Calculated volume per atom and density of states near the Fermi level of crystals of space group Pm-3n

The following table gives calculated values for the volume per atom and density of states near the Fermi level of 6 crystals of space group Pm-3n. The calculations were carried out in the unnamed code with r2SCAN. We should point out that the mean atomic mass is simply obtained from the formula and was not calculated.

| crystal | mean atomic mass (u) | volume per atom (Å³) | DOS within 0.2 eV of the Fermi level (states/eV per atom) |
|---|---|---|---|
| PtMo3 | 120.73 | 15.484 | 1.022 |
| Nb3In | 98.38 | 18.708 | 1.478 |
| V3Pt | 86.98 | 13.682 | 1.312 |
| V3Pd | 64.81 | 13.659 | 1.502 |
| V3Ni | 52.88 | 12.451 | 1.388 |
| V3Si | 45.23 | 12.789 | 1.411 |

Broadly speaking, the volume per atom increases with the mean atomic mass in this set, so that a higher mean atomic mass generally means a larger volume per atom. The tendency does not hold for every pair. Compare PtMo3 and Nb3In: PtMo3 has the higher mean atomic mass (120.73 u against 98.38 u), while its volume per atom is smaller (15.484 Å³ against 18.708 Å³). In the series V3Ni 12.451 Å³, V3Pd 13.659 Å³, V3Pt 13.682 Å³, a single element is replaced by the next one down its group, and each replacement raises the volume per atom. Of the crystals in the table, Nb3In has the largest volume per atom, 18.708 Å³, and V3Ni has the smallest, 12.451 Å³.